### Calculated minimum direct gap, electronic permittivity and volume per atom of crystals of space group R-3

The table below lists the minimum direct gap, electronic permittivity and volume per atom of 14 crystals of space group R-3, which we calculate with PBEsol in the unnamed plane-wave code. The formula gives the mean atomic mass, so no calculation enters it.

| crystal | mean atomic mass (u) | minimum direct gap (eV) | electronic relative permittivity | volume per atom (Å³) |
|---|---|---|---|---|
| MgHfSe3 | 87.9 | 1.689 | 9.9 | 23.411 |
| TiZnO3 | 32.2 | 3.093 | 5.9 | 10.220 |
| Na2TaNbO6 | 41.6 | 2.355 | 5.7 | 11.837 |
| Ba2TaBiO6 | 76.1 | 2.488 | 5.7 | 15.527 |
| La2CdSiO6 | 51.4 | 4.137 | 4.9 | 12.184 |
| La2AlInO6 | 51.6 | 4.277 | 4.8 | 12.326 |
| La2MgGeO6 | 47.1 | 4.515 | 4.8 | 11.628 |
| HfCdO3 | 67.8 | 3.092 | 4.8 | 13.005 |
| CaLa2SiO6 | 44.2 | 4.278 | 4.7 | 12.207 |
| ZnGeO3 | 37.2 | 2.534 | 4.5 | 9.908 |
| SrHfO3 | 62.8 | 4.628 | 3.9 | 14.563 |
| CaGeO3 | 32.1 | 4.309 | 3.9 | 11.573 |
| LiAsO3 | 26.0 | 3.986 | 3.6 | 9.600 |
| ScInF6 | 34.2 | 5.957 | 2.2 | 16.189 |

As a rule, where the electronic permittivity is higher, the minimum direct gap is smaller. Compare La2MgGeO6 with LiAsO3: La2MgGeO6 has the higher electronic permittivity, 4.8 against 3.6, while its minimum direct gap of 4.515 eV is larger than the 3.986 eV of LiAsO3. We see the same break for La2CdSiO6 compared with ZnGeO3. The electronic permittivity of La2CdSiO6 is higher, at 4.9 against 4.5 for ZnGeO3, while its minimum direct gap is larger, at 4.137 eV against 2.534 eV. For electronic permittivity, the values run between 2.2 for ScInF6 and 9.9 for MgHfSe3. A mean electronic permittivity of 6.2 holds for the 3 crystals that contain hafnium, against 4.6 for the remaining ones. These results say nothing about whether every crystal here can actually be made. Some exist only on paper.